Lattice parameter a, effective electron mass and minimum direct gap of crystals with the rock-salt structure

Below are lattice parameter a, effective electron mass and minimum direct gap of 12 crystals with the rock-salt structure. They come from PBE+D3(BJ) calculations run in Quantum ESPRESSO.

```
crystal,a (Å),electron mass (mₑ),minimum direct gap (eV)
CsF,6.043,0.420,5.8
CsCl,6.965,0.417,5.0
NaH,4.724,0.470,4.8
CsBr,7.265,0.380,4.4
RbBr,6.856,0.374,4.4
KI,7.003,0.328,4.0
CsI,7.699,0.350,4.0
MgS,5.152,0.348,4.0
RbI,7.321,0.335,3.9
NaI,6.365,0.264,3.8
ZnO,4.293,0.182,2.2
BaSe,6.592,0.398,2.1
```

For the effective electron mass, ZnO marks the low end of the table and NaH the high end. Crystals with a larger minimum direct gap mostly have a larger effective electron mass as well. One exception involves KI and BaSe. Of the two, KI has the larger minimum direct gap, 4.0 eV to 2.1 eV. Its effective electron mass, at 0.328 mₑ, is smaller than the 0.398 mₑ of BaSe. The effective electron mass decreases steadily along CsF 0.420 mₑ, CsCl 0.417 mₑ, CsBr 0.380 mₑ, CsI 0.350 mₑ. Only one element changes, going down its group.